## A table of minimum direct gaps for crystals that contain zirconium

Listed in the table are the minimum direct gaps of 12 crystals that contain zirconium, computed with LDA using the ABINIT code. Keep in mind that a different method, PBEsol, was used to relax the crystal structures before these calculations were done. Unlike the other columns, the mean atomic mass needs no calculation of this kind, since it is fixed by the formula.

```
crystal,structure,minimum direct gap (eV),mean atomic mass (u)
ZrO2,P2_1/c,3.612,41.07
ZrHf2TiO8,I-42m,3.479,52.01
Ba2ZrSnO6,P4/mmm,3.423,58.06
BaZr2PbO6,Pmm2,3.416,62.30
Sr2ZrTiO6,Pmm2,2.837,41.03
PbZrO3,Amm2,2.826,69.28
ZrTiPb2O6,P4mm,2.816,64.95
ZrTiPb2O6,I4mm,2.579,64.95
ZrSnPb2O6,Amm2,2.276,72.03
KBaZrNbO6,F-43m,2.271,45.66
ZrSi3Ge2N8,C2,1.862,30.91
Zr3N4,I-43d,1.590,47.10
```

ZrO2 stands out with the largest minimum direct gap in the table (3.612 eV), while the smallest minimum direct gap belongs to Zr3N4 (1.590 eV). We looked for a connection between mean atomic mass and minimum direct gap in these data but found none that is clear. These results do not show that every crystal listed can be made. Some of them have so far existed only on paper.